Screening of crystals that contain manganese by density, bulk modulus, transverse speed of sound and longitudinal speed of sound

The table below lists the density, bulk modulus, transverse speed of sound and longitudinal speed of sound of 7 crystals that contain manganese, all calculated with PET-OMat-S in UPET.

| crystal | structure | density (g/cm³) | bulk modulus (GPa) | transverse speed of sound (km/s) | longitudinal speed of sound (km/s) |
|---|---|---|---|---|---|
| Mn4Al3 | I4/mmm | 5.93 | 157 | 4.261 | 7.117 |
| MnNiPt | P3m1 | 12.54 | 135 | 2.084 | 4.067 |
| MnZnPd2 | Pmmm | 9.36 | 133 | 2.192 | 4.541 |
| Mn2Co2SbAs | P-4m2 | 7.75 | 132 | 2.702 | 5.177 |
| Mn4GeS8 | F-43m | 4.28 | 107 | 2.952 | 6.049 |
| Mg2Mn2N | P4/mmm | 4.04 | 65 | 3.424 | 5.628 |
| MnCuTeSe | R3m | 6.74 | 65 | 1.923 | 3.808 |

Among these crystals, MnNiPt has the highest density, at 12.54 g/cm³, while Mg2Mn2N has the lowest density, at 4.04 g/cm³. The transverse speed of sound and the density pull in opposite directions. A higher transverse speed of sound usually means a lower density. An exception to this trend shows up with MnZnPd2 and MnCuTeSe. Although MnZnPd2 has the higher transverse speed of sound of the two (2.192 km/s against 1.923 km/s), its density is higher, at 9.36 g/cm³ against 6.74 g/cm³.